Crystals that contain strontium: band gaps

Below are band gaps of 6 crystals that contain strontium. None of the values is measured. They were computed in GPAW with PBEsol. Structure relaxation used a different method: PBE. Unlike the other columns, the mean atomic mass is taken from the formula.

```json
[
  {"crystal": "Sr3MgPtO6 (R-3c)", "band gap (eV)": 2.5, "mean atomic mass (u)": 53},
  {"crystal": "BaSr3S4 (Pm-3m)", "band gap (eV)": 2.2, "mean atomic mass (u)": 66},
  {"crystal": "SrTiO3 (Imma)", "band gap (eV)": 1.9, "mean atomic mass (u)": 37},
  {"crystal": "Sr2TiRuO6 (I4/m)", "band gap (eV)": 0.0, "mean atomic mass (u)": 42},
  {"crystal": "BaSr2Ta3O9 (Cmmm)", "band gap (eV)": 0.0, "mean atomic mass (u)": 67},
  {"crystal": "SrZrZn4Si4 (P4mm)", "band gap (eV)": 0.0, "mean atomic mass (u)": 55}
]
```

No clear trend links the band gap to the mean atomic mass here.